The following table gives the densities of states near the Fermi level for 18 crystals of space group I4/mmm. The values are results of r2SCAN calculations run in VASP. The geometries were not optimized with the present method. They had been relaxed with PBE in advance. The mean atomic mass in the table is not a calculated result but follows directly from the chemical formula.

| crystal | DOS within 0.2 eV of the Fermi level (states/eV per atom) | mean atomic mass (u) |
|---|---|---|
| Ni5Au3 | 1.311 | 111 |
| Fe2Pd3Pt2 | 1.007 | 117 |
| Cu3Pd5 | 0.752 | 90 |
| BaVBi2 | 0.699 | 152 |
| Fe3Ni2 | 0.660 | 57 |
| Cu3Pt2 | 0.559 | 116 |
| BaPd2As2 | 0.447 | 100 |
| In | 0.442 | 115 |
| In2Ag | 0.410 | 113 |
| SrPd2As2 | 0.390 | 90 |
| Ta2NbMo2C5 | 0.385 | 71 |
| Hf2NbMo2C5 | 0.375 | 70 |
| CaPd2As2 | 0.369 | 81 |
| ZrAl3 | 0.320 | 43 |
| Mg2Zn | 0.299 | 38 |
| Ag2HgO2 | 0.239 | 90 |
| HfCr2N3 | 0.226 | 54 |
| WSi2 | 0.071 | 80 |

The density of states near the Fermi level ranges from 0.071 states/eV per atom for WSi2 to 1.311 states/eV per atom for Ni5Au3. In general, the density of states near the Fermi level is higher where the mean atomic mass is higher. A counterexample is provided by Ag2HgO2 and Fe3Ni2. The former has the higher mean atomic mass, 90 u as opposed to 57 u, but the lower density of states near the Fermi level, 0.239 states/eV per atom as opposed to 0.660 states/eV per atom. In and Cu3Pd5 also depart from the tendency. The mean atomic mass of In is higher (115 u compared with 90 u), but its density of states near the Fermi level is lower, at 0.442 states/eV per atom against 0.752 states/eV per atom for Cu3Pd5. Although the mean atomic mass of Fe2Pd3Pt2 (117 u) is close to that of In (115 u), the two differ clearly in density of states near the Fermi level, with 1.007 states/eV per atom against 0.442 states/eV per atom. The density of states near the Fermi level increases monotonically in the series CaPd2As2 0.369 states/eV per atom, SrPd2As2 0.390 states/eV per atom, BaPd2As2 0.447 states/eV per atom, where only one element changes, moving down a group.